## Calculated band gap, Poisson's ratio and lattice parameter a of crystals of space group Pm-3m that contain tellurium

Using CP2K 2026.2 with PBE, band gap, Poisson's ratio and lattice parameter a were computed for 6 crystals of space group Pm-3m that contain tellurium, and these values make up the table below.

```
crystal   band gap (eV)  Poisson's ratio  a (Å)
Sr4TeSe3          2.400           0.2271  6.435
Sr4Te3Se          2.053           0.2319  6.623
SnPb3Te4          0.185           0.2327  6.547
Sn3PbTe4          0.000           0.2259  6.460
Ge4TeS3           0.000           0.1913  5.630
Ge4Te3S           0.000           0.1782  5.914
```

Poisson's ratio and lattice parameter a tend to move together here, a higher Poisson's ratio mostly coming with a larger lattice parameter a. Sr4TeSe3 runs against this trend. Its Poisson's ratio is higher than that of Sn3PbTe4 (0.2271 against 0.2259), yet its lattice parameter a is smaller (6.435 Å against 6.460 Å).